The table below lists the maximum gap near the Fermi level and change in volume per atom of 6 point defects in crystals that contain tungsten, all calculated at the r2SCAN level with the unnamed plane-wave code.

```
crystal  crystal structure                      defect  max. gap near the Fermi level (eV)  change in volume (%)
SrWO4               I4_1/a                      10% Lu                               4.626                  −2.4
CaWO4               I4_1/a                      25% Mg                               4.338                  −4.1
ZnWO4                 P2/c  Ti-doped, cell of 24 atoms                               3.026                  −0.5
MgWO4                 P2/c  Cu-doped, cell of 24 atoms                               1.601                  −0.2
WO3                 P4/ncc  Lu-doped, cell of 32 atoms                               0.574                   7.4
W3MoO12                 P4   V-doped, cell of 32 atoms                               0.478                   1.7
```

The change in volume per atom is largest for Lu-doped WO3, with 7.4 %, and smallest for CaWO4 with 25% Mg, with −4.1 %. The maximum gap near the Fermi level and the change in volume per atom broadly move in opposite directions: where the one is larger, the other is usually smaller. Compare SrWO4 with 10% Lu with CaWO4 with 25% Mg: the maximum gap near the Fermi level is larger for SrWO4 with 10% Lu (4.626 eV, against 4.338 eV), whereas the change in volume per atom is larger (−2.4 %, against −4.1 %).